Memo on mean nearest-neighbour distance and maximum zone-centre phonon frequency without LO shift of crystals of space group I4/mmm that contain silicon

I ran PBE calculations in Quantum ESPRESSO for 7 crystals of space group I4/mmm that contain silicon and collected their mean nearest-neighbour distance and maximum zone-centre phonon frequency without LO shift in the table below. I derived the mean atomic mass from each formula. It is not an output of the calculations.

```
crystal   mean atomic mass (u)  mean nearest-neighbour distance (Å)  max. phonon at Γ, no LO shift (cm⁻¹)
SiPb2O4                   72.4                                2.049                                650.34
Zn2SiO4                   31.8                                1.817                                811.58
SrSi2                     47.9                                2.504                                476.69
HfMo2Si2                  85.3                                2.509                                519.84
TaSi2                     79.0                                2.687                                338.52
WSi2                      80.0                                2.613                                435.54
MoSi2                     50.7                                2.603                                425.30
```

In general, a larger mean nearest-neighbour distance goes with a lower maximum zone-centre phonon frequency without LO shift in this set, with some exceptions. Not every crystal fits. Compared with SrSi2, HfMo2Si2 has a larger mean nearest-neighbour distance (2.509 Å versus 2.504 Å) but a higher maximum zone-centre phonon frequency without LO shift (519.84 cm⁻¹ versus 476.69 cm⁻¹). The maximum zone-centre phonon frequency without LO shift ranges from 338.52 cm⁻¹ for TaSi2 to 811.58 cm⁻¹ for Zn2SiO4.